### Density of states near the Fermi level and energy above the bulk of sheets that contain cobalt

We calculated density of states near the Fermi level and energy above the bulk for 8 sheets that contain cobalt with rev-vdW-DF2. Quantum ESPRESSO was used for all runs. The results are listed below.

```
crystal,form,DOS within 0.2 eV of the Fermi level (states/eV per atom),energy above the bulk (J/m²)
FeCoPI,2 layers,0.6,0.6
CoMoSe2S2,2 layers,0.8,0.5
CoSO,2 layers,1.2,0.7
FeCoTeSe,single layer,0.5,0.4
CoTe2,4 layers,0.6,0.7
FeCoPBr,single layer,0.7,0.5
CoPS3,single layer,0.3,0.3
CoSBr,4 layers,0.3,0.3
```

In most cases, the crystal with the higher energy above the bulk also has the higher density of states near the Fermi level. Compare CoTe2 with CoMoSe2S2. The energy above the bulk is 0.7 J/m² for CoTe2 and 0.5 J/m² for CoMoSe2S2. The density of states near the Fermi level is 0.6 states/eV per atom for CoTe2 and 0.8 states/eV per atom for CoMoSe2S2, so CoTe2 has the lower density of states near the Fermi level despite its higher energy above the bulk.